# Calculated mean nearest-neighbour distances for crystals that contain aluminium

Calculations with PBE+U in the unnamed plane-wave code give the mean nearest-neighbour distances shown here. The set holds 7 crystals that contain aluminium. The mean atomic mass is not a calculated result. It follows from the formula.

```
crystal              structure  mean atomic mass (u)  mean nearest-neighbour distance (Å)
Zn2AlGa2InO8              C2/m                  38.6                                1.992
ZnAlGaO4                  Imma                  32.3                                1.956
Mg3Al               Cu3Au type                  25.0                                3.100
AlGaCu2O4                P-3m1                  36.0                                1.923
YAlO3         cubic perovskite                  32.8                                2.010
AlInCu2O4                P-3m1                  41.6                                1.945
TiAlBi2O6               P4/mmm                  58.9                                2.076
```

Compare mean nearest-neighbour distance with mean atomic mass. No clear pattern emerges in this table. Compare the two ends. Mg3Al shows the largest mean nearest-neighbour distance, 3.100 Å. AlGaCu2O4 shows the smallest mean nearest-neighbour distance, 1.923 Å.